Density, mean nearest-neighbour distance and lattice parameter b of crystals of space group Pm that contain carbon

The table below lists density, mean nearest-neighbour distance and lattice parameter b for 13 crystals of space group Pm that contain carbon, calculated with PET-OMAD-S in UPET 0.3.1. The average atomic mass column is taken from the chemical formula, not computed.

| crystal | density (g/cm³) | mean nearest-neighbour distance (Å) | mean atomic mass (u) | b (Å) |
|---|---|---|---|---|
| WSiC2 | 8.463 | 1.9153 | 58.99 | 3.11 |
| Ta2RuCN2 | 12.390 | 2.0202 | 83.83 | 2.92 |
| Ti4B3C | 4.903 | 2.0350 | 29.49 | 2.97 |
| TiTa2CN2 | 11.201 | 2.0800 | 74.97 | 2.87 |
| TaNb2CN2 | 9.798 | 2.0967 | 67.80 | 2.90 |
| ScRh6Se2C2 | 9.170 | 2.1120 | 76.76 | 3.27 |
| Si5Ge4Pb3C4 | 6.537 | 2.1352 | 68.79 | 3.18 |
| Hf2Ti2CN | 9.479 | 2.1399 | 79.79 | 3.16 |
| Si12Ge3C | 3.094 | 2.2433 | 35.43 | 3.77 |
| Si10GeSn4C | 3.975 | 2.3102 | 52.52 | 3.94 |
| Ge5Sn2C | 5.616 | 2.3409 | 76.57 | 4.03 |
| SiSnPbC | 6.835 | 2.3515 | 91.50 | 3.92 |
| Pb3C | 9.116 | 2.4939 | 158.40 | 3.53 |

Of all entries, Ge5Sn2C has the largest lattice parameter b, at 4.03 Å. TiTa2CN2 has the smallest, at 2.87 Å. Sorting by mean nearest-neighbour distance roughly sorts by lattice parameter b as well, with a larger mean nearest-neighbour distance usually meaning a larger lattice parameter b. Compare TiTa2CN2 with WSiC2: mean nearest-neighbour distance 2.0800 Å against 1.9153 Å, so TiTa2CN2 has the larger mean nearest-neighbour distance. Its lattice parameter b, 2.87 Å, is still smaller than the 3.11 Å of WSiC2. Another case of this kind concerns Pb3C and Si10GeSn4C. Of the two, Pb3C has the larger mean nearest-neighbour distance, 2.4939 Å as opposed to 2.3102 Å, whereas its lattice parameter b is smaller: 3.53 Å against 3.94 Å for Si10GeSn4C. 3 of the crystals contain tin. Their mean lattice parameter b is 3.96 Å, compared with 3.17 Å for the rest. Caveat: the calculations say nothing about synthesis. Some of these crystals exist only on paper.